# Point defects in crystals that contain tin, calculated distance to the site's neighbours and substitution energy

VASP 6.6.1 calculations with PBE+D3(BJ) gave the distance to the site's neighbours and substitution energy of the 12 point defects in crystals that contain tin set out in the table.

\begin{tabular}{lrrrr}
\hline
crystal & crystal structure & defect & mean distance to neighbours (Å) & substitution energy (eV) \\
\hline
SnSe2 & CdI2 type & Ge-doped, cell of 27 atoms & 2.617 & 0.82 \\
SnO & P4/nmm & In-doped, cell of 32 atoms & 2.342 & 0.44 \\
SnS2 & P6\_3mc & O-doped, cell of 24 atoms & 2.205 & -1.10 \\
HfSn3Se6S2 & P3m1 & I-doped, cell of 36 atoms & 3.001 & 0.14 \\
SnSeS & P3m1 & Cl-doped, cell of 36 atoms & 2.787 & -0.42 \\
Sn2SeS3 & P3m1 & Br-doped, cell of 24 atoms & 2.871 & -0.04 \\
TiSnTe4 & P3m1 & Al-doped, cell of 24 atoms & 2.766 & -0.72 \\
PtSnS4 & P-3m1 & I-doped, cell of 24 atoms & 2.722 & 0.91 \\
ZrHfSnS6 & P3m1 & La-doped, cell of 36 atoms & 2.764 & 1.26 \\
ZrSnSe4 & P2/m & In-doped, cell of 24 atoms & 2.781 & 0.22 \\
ZnSnTe2 & R3m & Hg-doped, cell of 28 atoms & 2.794 & 0.58 \\
TaSnSe4 & P2/m & Bi-doped, cell of 24 atoms & 2.866 & 0.30 \\
\hline
\end{tabular}

In this table there is no clear relation between distance to the site's neighbours and substitution energy. Nearly matching distance to the site's neighbours values, 2.766 Å for Al-doped TiSnTe4 and 2.764 Å for La-doped ZrHfSnS6, sit alongside a clear difference in substitution energy, -0.72 eV against 1.26 eV.